Elastic constant C13 and basal-plane thermal expansion coefficient at 300 K across crystals that contain sulfur

Calculations with PBEsol in Quantum ESPRESSO gave the elastic constant C13 and basal-plane thermal expansion coefficient at 300 K listed here. The table holds 13 crystals that contain sulfur.

\begin{tabular}{lrrr}
\hline
crystal & structure & C13 (GPa) & basal-plane thermal expansion coefficient at 300 K (×10⁻⁶/K) \\
\hline
RbLiS & P4/nmm & 17.9 & 29 \\
KLiS & P4/nmm & 20.4 & 28 \\
NaInS2 & R-3m & 26.4 & 15 \\
ZrSiS & P4/nmm & 81.7 & 7 \\
NaNbS2 & P6\_3/mmc & 39.4 & 8 \\
ZnHgS2 & P3m1 & 48.4 & 5 \\
SiS2 & P3\_221 & 14.5 & 19 \\
ZnS & wurtzite & 47.3 & 7 \\
CdHgSeS & P3m1 & 39.9 & 3 \\
ZnBeS2 & R3m & 48.2 & 7 \\
BeSO4 & I-4 & 25.6 & 22 \\
NaYS2 & R-3m & 25.2 & 12 \\
LiNbS2 & P6\_3/mmc & 39.6 & 8 \\
\hline
\end{tabular}

There is a tendency here. A higher elastic constant C13 mostly means a smaller basal-plane thermal expansion coefficient at 300 K. The tendency does not hold for ZrSiS and CdHgSeS. The elastic constant C13 is 81.7 GPa for ZrSiS and 39.9 GPa for CdHgSeS. The basal-plane thermal expansion coefficient at 300 K is 7 ×10⁻⁶/K for ZrSiS and 3 ×10⁻⁶/K for CdHgSeS, so larger for ZrSiS. A further exception is KLiS compared with SiS2. KLiS has a higher elastic constant C13 (20.4 GPa vs. 14.5 GPa), but its basal-plane thermal expansion coefficient at 300 K is larger (28 ×10⁻⁶/K vs. 19 ×10⁻⁶/K).